Oxygen vacancies in crystals that contain oxygen: outward shift of the neighbours and gap between filled and empty levels

This table holds calculated values of the outward shift of the neighbours and gap between filled and empty levels for 11 oxygen vacancies in crystals that contain oxygen. The calculations were done in VASP at the PBEsol level.

| crystal | crystal structure | defect | mean outward shift of neighbours (Å) | gap between filled and empty levels (eV) |
|---|---|---|---|---|
| Na2Zn2O3 | P2_1/c | O vacancy (6-fold site), cell of 27 atoms | -0.515 | 1.57 |
| MgCO3 | R-3c | O vacancy, cell of 29 atoms | -0.179 | 3.35 |
| Mg2Al3GaO8 | Cm | O vacancy (site 8 of 8), cell of 27 atoms | -0.129 | 3.01 |
| LiBO2 | P2_1/c | O vacancy (4-fold site), cell of 31 atoms | -0.121 | 2.89 |
| MgGa2O4 | R3m | O vacancy (site 2 of 4), cell of 27 atoms | -0.062 | 1.23 |
| ZnSb2O6 | P4_2/mnm | O vacancy (site 2 of 2), cell of 35 atoms | -0.007 | 0.17 |
| MgO | rock salt | O vacancy, cell of 31 atoms | 0.013 | 3.08 |
| YNbO4 | P2_1 | O vacancy (site 4 of 4), cell of 23 atoms | 0.022 | 0.20 |
| Ta2O5 | C2/m | O vacancy (site 3 of 3), cell of 27 atoms | 0.065 | 0.56 |
| TaNbO5 | P2/m | O vacancy (site 1 of 6), cell of 27 atoms | 0.074 | 0.00 |
| SrTiO3 | cubic perovskite | O vacancy, cell of 39 atoms | 0.075 | 0.00 |

The largest outward shift of the neighbours in the table belongs to the O vacancy in SrTiO3 (0.075 Å). The smallest outward shift of the neighbours belongs to the O vacancy in Na2Zn2O3 (-0.515 Å). There is a general tendency for the outward shift of the neighbours to be smaller in crystals whose gap between filled and empty levels is larger. Compare the O vacancy in MgO with the O vacancy in Na2Zn2O3. Although the gap between filled and empty levels of the O vacancy in MgO (3.08 eV) is larger than that of the O vacancy in Na2Zn2O3 (1.57 eV), the outward shift of the neighbours of the O vacancy in MgO (0.013 Å) is larger than that of the O vacancy in Na2Zn2O3 (-0.515 Å).